**Calculated values: transverse speed of sound and mean nearest-neighbour distance of crystals that contain bismuth**

For 10 crystals that contain bismuth I calculated transverse speed of sound and mean nearest-neighbour distance with MACE-MPA-0. The runs were done in MACE 0.3.16, and the results are in the table.

```
crystal        structure  transverse speed of sound (km/s)  mean nearest-neighbour distance (Å)
GaBiO3              C2/m                               2.1                                1.958
TiCoBi      half-Heusler                               2.5                                2.607
ScAlBi2O6            R-3                               2.9                                2.058
ScGaBi2O6             R3                               2.3                                2.071
KRu2BiO6          P4/mmm                               2.8                                2.135
TiRu2BiO6             R3                               1.7                                2.040
CsLi6BiO6           R-3m                               3.4                                2.114
Y2BiSb            P4/mmm                               2.2                                3.141
CuAuSnBi            P2/m                               1.3                                2.753
Cd2Ag3BiO6          C2/m                               1.8                                2.153
```

I see no consistent connection between transverse speed of sound and mean nearest-neighbour distance in these data. Of all entries, CsLi6BiO6 has the highest transverse speed of sound, at 3.4 km/s. CuAuSnBi has the lowest, at 1.3 km/s.